## Films that contain nickel: net spin moment per atom and work function

Listed below are 10 films that contain nickel with their net spin moment per atom and work function, as obtained from r2SCAN calculations in the unnamed code. The crystal structures used here had been relaxed beforehand with PBEsol.

| crystal | crystal structure | film | net moment per atom (μB) | work function (eV) |
|---|---|---|---|---|
| MnCoNiPd(110) | Pmm2 | 4.2 Å | 1.81 | 4.68 |
| Na2LiNi3O6(001) | P-1 | 18.6 Å | 0.25 | 3.55 |
| MnFeNiPt(110) | P4mm | 7.6 Å | 2.06 | 4.64 |
| Ni2Pt(001) | Immm | 3.9 Å | 0.73 | 4.22 |
| CoNiRh2(001) | – | 8 Å, Ni at the surface | 1.15 | 4.68 |
| FeCo2Ni3(110) | P4mm | 3.5 Å | 1.58 | 4.68 |
| CoNiPd(11-20) | P3m1 | 5.2 Å | 1.02 | 4.45 |
| Ni3PdPt2(100) | – | 8 Å, Pt at the surface | 0.53 | 5.37 |
| FeNi3(111) | Cu3Au type | 8.1 Å | 1.30 | 5.10 |
| FeNi(110) | P4/mmm | 10.5 Å | 1.76 | 4.57 |

The net spin moment per atom ranges from 0.25 μB for Na2LiNi3O6(001) to 2.06 μB for MnFeNiPt(110). In this table, the work function does not follow the net spin moment per atom in any clear way.